Table of volume per atom, minimum optical phonon frequency and minimum direct gap for crystals that contain zinc

For this part of the report, 6 crystals that contain zinc were calculated with PBEsol+U in the unnamed plane-wave code, and their volume per atom, minimum optical phonon frequency and minimum direct gap are given in the table.

| crystal | volume per atom (Å³) | min. optical phonon at Γ (cm⁻¹) | minimum direct gap (eV) |
|---|---|---|---|
| Zn2TeSe (P3m1) | 25.271 | 44.18 | 0.5 |
| Mg3Zn2CdSe6 (P31m) | 25.183 | 46.97 | 1.6 |
| MgZnSe2 (P3m1) | 24.308 | 50.87 | 1.6 |
| Mg3Zn2CdO6 (P31m) | 12.508 | 111.52 | 1.6 |
| ZnAlInO4 (R3m) | 11.230 | 94.45 | 2.3 |
| MgZnO2 (R-3m) | 9.538 | 166.90 | 3.2 |

I found that a higher minimum optical phonon frequency usually went together with a smaller volume per atom. The trend was broken by Mg3Zn2CdO6 and ZnAlInO4: although the minimum optical phonon frequency of Mg3Zn2CdO6 (111.52 cm⁻¹) was higher than that of ZnAlInO4 (94.45 cm⁻¹), its volume per atom (12.508 Å³) was larger than that of ZnAlInO4 (11.230 Å³). Averaged over the 3 crystals that contain selenium, the volume per atom was 24.921 Å³. For the other crystals it was 11.092 Å³.